## Films with (110) faces and their calculated work function, mean nearest-neighbour distance and surface energy

For 12 films with (110) faces, the work function, mean nearest-neighbour distance and surface energy listed here were obtained from calculations with PBE, carried out in VASP.

```
crystal        crystal structure    film  work function (eV)  mean nearest-neighbour distance (Å)  surface energy (J/m²)
Hf2NiRu(110)              P4/mmm   9.1 Å               4.137                               2.6353                  1.783
CdO(110)               rock salt  11.8 Å               4.935                               2.3317                  1.157
Al3InCu2(110)               Fmm2   6.5 Å               4.359                               2.5718                  0.843
AlCoCu(110)         half-Heusler   9.8 Å               4.207                               2.3741                  0.381
NiPt3S4(110)                Pmmm   6.0 Å               5.486                               2.2263                  0.529
AlRh(110)              CsCl type  12.7 Å               4.886                               2.5534                  1.776
FeNi2Pt(110)                Pmmm   8.5 Å               5.087                               2.5141                  1.701
Al2Pd3(110)               I4/mmm   8.7 Å               4.765                               2.5280                  1.246
Sn(110)                   I4/mmm  10.3 Å               4.091                               3.2078                  0.342
CoNiCu(110)                 I4mm   5.3 Å               4.673                               2.4457                  2.060
Zr2TiN3(110)              I4/mmm   6.8 Å               2.422                               2.1564                  1.261
CuPd(110)              CsCl type   8.5 Å               5.043                               2.5895                  1.379
```

For the crystals listed, knowledge of the mean nearest-neighbour distance gives little indication of the work function. The largest work function in the table belongs to NiPt3S4(110) (5.486 eV). The smallest is that of Zr2TiN3(110) (2.422 eV).